### Crystals that contain oxygen, band gaps

For 8 crystals that contain oxygen I calculated the band gaps with PBEsol, using SIESTA. The results are in the table below. Structure relaxation was done earlier with r2SCAN, and I kept those structures here. The mean atomic mass is not a calculated result. It follows from the formula.

```
crystal,structure,band gap (eV),mean atomic mass (u)
Al2O3,Cmc2_1,4.24,20
TaNbAl2O8,Cm,3.59,38
Sr2ScNbO6,P4/mmm,0.71,41
NbIn2SbO8,Cm,1.65,48
Sr2SnO4,I4/mmm,2.64,51
InAuSnO4,Pmc2_1,0.00,71
Ca4Bi2O,I4/mmm,0.86,85
Hf2O,CdI2 type,0.00,124
```

As a rule, the larger the band gap, the lower the mean atomic mass, although the trend is not strict. One exception is Sr2SnO4: its band gap is larger than that of Sr2ScNbO6 (2.64 eV against 0.71 eV), yet its mean atomic mass is higher (51 u against 41 u).